Formation energy and mean nearest-neighbour distance, calculated for crystals that contain cadmium

This brief covers 12 crystals that contain cadmium. Their formation energy and mean nearest-neighbour distance were calculated with PBEsol, run in VASP. Mean atomic masses are taken from the formulae, not from the calculations.

| crystal | structure | formation energy (eV/atom) | mean nearest-neighbour distance (Å) | mean atomic mass (u) |
|---|---|---|---|---|
| Zn5CdTe6 | P31m | -0.388 | 2.640 | 100.4 |
| Ca2AlCd2As | P-6 | -0.515 | 2.873 | 67.8 |
| In2CdSnAsP3 | Cm | -0.141 | 2.542 | 78.6 |
| MgZn3Cd2O6 | Pmmm | -1.439 | 2.172 | 45.1 |
| Mg14CdSb | P-6m2 | -0.053 | 3.123 | 35.9 |
| CdSnO3 | Cm | -1.406 | 2.090 | 55.8 |
| KYCdAs2 | Cmc2_1 | -0.714 | 2.849 | 78.1 |
| Zn2CdTe3 | Cmc2_1 | -0.386 | 2.659 | 104.3 |
| Cs6ZnCdCl10 | I-42m | -1.772 | 2.829 | 73.9 |
| Cd6Sn2TeSe7 | Pm | -0.450 | 2.825 | 99.5 |
| In8CdPt | C222 | -0.095 | 2.776 | 122.6 |
| Cd3HgSe4 | Pc | -0.464 | 2.639 | 106.7 |

Values of mean nearest-neighbour distance range from 2.090 Å for CdSnO3 to 3.123 Å for Mg14CdSb. No clear link between the formation energy and the mean nearest-neighbour distance appears in these data.